### Table of elastic constant C12, density and volume per atom for crystals that contain palladium

Calculations with PBEsol in VASP supplied the elastic constant C12, density and volume per atom shown below for 7 crystals that contain palladium. Mean atomic masses are derived from the formulae, not from the calculations.

| crystal | structure | mean atomic mass (u) | C12 (GPa) | density (g/cm³) | volume per atom (Å³) |
|---|---|---|---|---|---|
| NiPdSi2 | P4mm | 55 | 186.9 | 7.2 | 12.696 |
| YPd3 | Cu3Au type | 102 | 118.3 | 10.1 | 16.700 |
| CuAgPdBi | F-43m | 122 | 117.2 | 11.6 | 17.480 |
| AgPd2Sn2 | P3m1 | 112 | 106.8 | 9.7 | 19.076 |
| CoPdSi4 | P4/mmm | 46 | 97.1 | 5.5 | 13.979 |
| HfPdPb | half-Heusler | 164 | 97.0 | 12.7 | 21.451 |
| Ca4PdSe6 | R-3c | 67 | 32.7 | 4.7 | 23.780 |

Crystals with a larger volume per atom tend to have a lower elastic constant C12, although the relation is not strict. The tendency does not hold for CuAgPdBi and CoPdSi4. With a volume per atom of 17.480 Å³, CuAgPdBi exceeds CoPdSi4 (13.979 Å³), while its elastic constant C12 of 117.2 GPa is higher than the 97.1 GPa of CoPdSi4.